This table holds calculated maximum atomic spin moment and change in volume per atom for 8 point defects in crystals that contain selenium. The method is r2SCAN, and the program is VASP 6.6.1.

| crystal | crystal structure | defect | max. spin moment of an atom (μB) | change in volume (%) |
|---|---|---|---|---|
| Rh3Pb2Se2 | R-3m | Mn-doped, cell of 28 atoms | 4.5 | -1.51 |
| InCuSe2 | I-42d | 25% Ni | 0.9 | -0.20 |
| Mg2CdSe2S | Cmc2_1 | 25% As | 0.3 | 0.43 |
| Na2MgSe2 | Ibam | P-doped, cell of 30 atoms | 0.3 | -0.30 |
| MgSe | R3m | P-doped, cell of 24 atoms | 0.3 | -0.17 |
| Mg2SeS | R3m | In-doped, cell of 28 atoms | 0.3 | 1.98 |
| Cs2SnSe3 | C2/m | 25% Sr | 0.2 | -7.10 |
| Al2Se3 | R3 | P-doped, cell of 40 atoms | 0.1 | -0.83 |

Sorting by maximum atomic spin moment does not bring the change in volume per atom into any clear order. The change in volume per atom ranges from -7.10 % for Cs2SnSe3 with 25% Sr up to 1.98 % for In-doped Mg2SeS.